**Computed band gaps for a set of crystals that contain bismuth**

Listed below are 12 crystals that contain bismuth with their band gaps, calculated in PySCF 2.15.1 at the LDA level. The structures used here come from a prior relaxation with r2SCAN+D3(BJ). The mean atomic mass requires no calculation. It is fixed by the formula.

| crystal | structure | band gap (eV) | mean atomic mass (u) |
|---|---|---|---|
| BiSb3S6 | Cm | 0.8 | 76.7 |
| Hg3BiSbS2Cl8 | Cm | 2.6 | 85.3 |
| Hg3Bi2S2Cl8 | C2/m | 2.7 | 91.2 |
| Bi5SbS9 | Cm | 0.5 | 97.0 |
| Bi5SbTe2S7 | Cm | 0.3 | 109.8 |
| Bi2TeSe2 | R-3m | 0.6 | 140.7 |
| BiSbTe3 | R3m | 0.2 | 142.7 |
| Bi4Sb2Te9 | C2/m | 0.3 | 148.5 |
| Bi2Te2Se | R-3m | 0.2 | 150.4 |
| Bi2Te2Se | Cm | 0.1 | 150.4 |
| Bi5SbTe9 | Cm | 0.3 | 154.3 |
| Bi2Se | P-3m1 | 0.0 | 165.6 |

Hg3Bi2S2Cl8 shows the largest band gap in the table, 2.7 eV. The smallest band gap, 0.0 eV, belongs to Bi2Se. As a tendency, the crystals with the higher mean atomic masses have the smaller band gaps. Bi5SbTe9 and BiSbTe3 depart from this tendency. The mean atomic mass of Bi5SbTe9 is higher (154.3 u against 142.7 u), but its band gap is larger (0.3 eV against 0.2 eV). A mean band gap of 1.4 eV is found for the 5 crystals that contain sulfur, compared with 0.2 eV for the rest.